# Volumes per atom for a set of crystals of two elements

For this report I calculated the volumes per atom of 11 crystals of two elements, using RPBE+D4 in GPAW, and the results are gathered in the table below. The mean atomic mass was not calculated but simply worked out from each formula.

\begin{tabular}{lrr}
\hline
crystal & volume per atom (Å³) & mean atomic mass (u) \\
\hline
GaF (zinc blende) & 22.10 & 44.4 \\
NiSi2 (fluorite) & 12.88 & 38.3 \\
NbC (rock salt) & 10.97 & 52.5 \\
TiSe2 (CdI2 type) & 20.44 & 68.6 \\
CsI (CsCl type) & 51.81 & 129.9 \\
MgB2 (P6/mmm) & 9.23 & 15.3 \\
NbB2 (P6/mmm) & 8.88 & 38.2 \\
ZrS2 (CdI2 type) & 21.65 & 51.8 \\
ScF3 (ReO3 type) & 16.70 & 25.5 \\
FeGe (P6/mmm) & 14.09 & 64.2 \\
CdSe (wurtzite) & 28.46 & 95.7 \\
\hline
\end{tabular}

The data suggest that the mean atomic mass tends to increase with the volume per atom, even if not every crystal follows this. One exception concerns GaF and FeGe. The volume per atom is larger for GaF (22.10 Å³) than for FeGe (14.09 Å³), while the mean atomic mass of GaF, at 44.4 u, is lower than that of FeGe, at 64.2 u. The volume per atom is largest for CsI, at 51.81 Å³, and smallest for NbB2, at 8.88 Å³.